The table below lists the maximum atomic spin moment and density of states near the Fermi level of 7 point defects in crystals that contain iron, all calculated with PBEsol in VASP 6.6.1.

| crystal | crystal structure | defect | max. spin moment of an atom (μB) | DOS within 0.4 eV of the Fermi level (states/eV per atom) |
|---|---|---|---|---|
| VFeN2 | P-4m2 | Mn-doped, cell of 32 atoms | 0.069 | 0.809 |
| FeNiP | P-62m | Ni-on-Fe antisite, cell of 27 atoms | 1.329 | 0.590 |
| LuFe2 | cubic Laves | Lu-on-Fe antisite, cell of 24 atoms | 1.644 | 0.953 |
| Fe3Ge2 | P-6m2 | 11.1% Al | 1.798 | 0.821 |
| FeCo7 | P4/mmm | 3.57% Au | 2.540 | 1.151 |
| Fe2Co3Ni3 | P4mm | 8.33% Zn | 2.660 | 0.919 |
| FeNi6Pt | P4/mmm | Fe-on-Ni antisite (next to 8 Ni and 4 Pt), cell of 32 atoms | 2.798 | 1.151 |

Crystals with a larger maximum atomic spin moment tend to have a higher density of states near the Fermi level as well, though the rule is not without exceptions. Compare the Ni-on-Fe antisite in FeNiP with Mn-doped VFeN2. The maximum atomic spin moment is 1.329 μB for the Ni-on-Fe antisite in FeNiP and 0.069 μB for Mn-doped VFeN2, so that of the Ni-on-Fe antisite in FeNiP is larger. Even so, the density of states near the Fermi level of the Ni-on-Fe antisite in FeNiP, 0.590 states/eV per atom, is lower than that of Mn-doped VFeN2, 0.809 states/eV per atom.